All values in this table were calculated with MACE-MPA-0+D3(BJ), using MACE 0.3.16. It covers the Young's modulus, maximum zone-centre phonon frequency without LO shift and density of 13 crystals that contain hafnium.

```
crystal              Young's modulus (GPa)  max. phonon at Γ, no LO shift (cm⁻¹)  density (g/cm³)
Sr2ZrHfO6 (C2/m)                    213.23                                   781            6.447
HfPtSe4 (P2/m)                       46.37                                   206            8.398
ZrHfO4 (I-4m2)                       99.76                                   569            6.402
Ba3Hf2SnO9 (P4/mmm)                 237.82                                   726            7.851
HfGe2SnO8 (Cmm2)                    262.10                                   796            7.216
HfSnSe2S2 (Pm)                       46.48                                   302            6.028
Zr2Hf3S10 (C2/m)                     64.28                                   332            5.289
Sr3HfSnO7 (I4mm)                    196.78                                   717            6.397
HfTiAs2Br2 (Pm)                      45.87                                   233            6.009
Sc4ZrHfO10 (Amm2)                   173.82                                   727            4.641
ZrHf4Se10 (C2/m)                     59.33                                   216            7.350
HfPtS4 (P2/m)                        59.86                                   340            6.969
Sr2HfTiO6 (Amm2)                    217.48                                   800            6.279
```

The maximum zone-centre phonon frequency without LO shift ranged from 206 cm⁻¹ for HfPtSe4 to 800 cm⁻¹ for Sr2HfTiO6. A higher maximum zone-centre phonon frequency without LO shift mostly went together with a higher Young's modulus. The trend did not hold for Sr2ZrHfO6 compared with Ba3Hf2SnO9. Although Sr2ZrHfO6 had the higher maximum zone-centre phonon frequency without LO shift (781 cm⁻¹ versus 726 cm⁻¹), its Young's modulus (213.23 GPa) was lower than that of Ba3Hf2SnO9 (237.82 GPa). A mean maximum zone-centre phonon frequency without LO shift of 731 cm⁻¹ was found for the 7 crystals that contain oxygen, compared with 272 cm⁻¹ for the remainder. No conclusion was drawn on whether all listed crystals could be made, since calculations of this kind did not address that, and some were hypothetical.